## A table of point defects in crystals that contain cadmium: change in volume per atom, maximum gap near the Fermi level and distance to the site's neighbours

For each of 9 point defects in crystals that contain cadmium, the table gives the change in volume per atom, maximum gap near the Fermi level and distance to the site's neighbours, computed with PBE using the VASP code.

| crystal | crystal structure | defect | change in volume (%) | max. gap near the Fermi level (eV) | mean distance to neighbours (Å) |
|---|---|---|---|---|---|
| MgZn3CdSe5 | R3m | 6.67% N | -4.293 | 0.93 | 2.003 |
| Zn2CdS3 | R3 | P-doped, cell of 24 atoms | 0.169 | 1.42 | 2.392 |
| ZrCd2O4 | spinel | N-doped, cell of 28 atoms | 0.339 | 1.40 | 2.096 |
| MgZn3CdO5 | R3m | Sn-doped, cell of 40 atoms | 0.416 | 0.26 | 2.183 |
| Mg2Zn3CdO6 | P3m1 | In-doped, cell of 48 atoms | 0.717 | 0.98 | 2.284 |
| RbScCdN2 | P-4m2 | 25% Ti | 0.733 | 0.36 | 2.050 |
| CdS | NiAs type | Se-doped, cell of 36 atoms | 0.749 | 0.48 | 2.837 |
| Mg3Cd3Te5Se | P3m1 | 11.1% In | 1.014 | 0.84 | 2.974 |
| Zn4Cd4Te7Se | Pm | 12.5% Al | 1.314 | 0.59 | 2.713 |

Where the change in volume per atom is larger, the distance to the site's neighbours is usually larger as well. One pair that breaks the pattern is RbScCdN2 with 25% Ti and P-doped Zn2CdS3. Although RbScCdN2 with 25% Ti has a larger change in volume per atom (0.733 %, compared with 0.169 % for P-doped Zn2CdS3), its distance to the site's neighbours is smaller (2.050 Å, compared with 2.392 Å). Mg3Cd3Te5Se with 11.1% In has the largest distance to the site's neighbours in the table, 2.974 Å, and MgZn3CdSe5 with 6.67% N the smallest distance to the site's neighbours, 2.003 Å.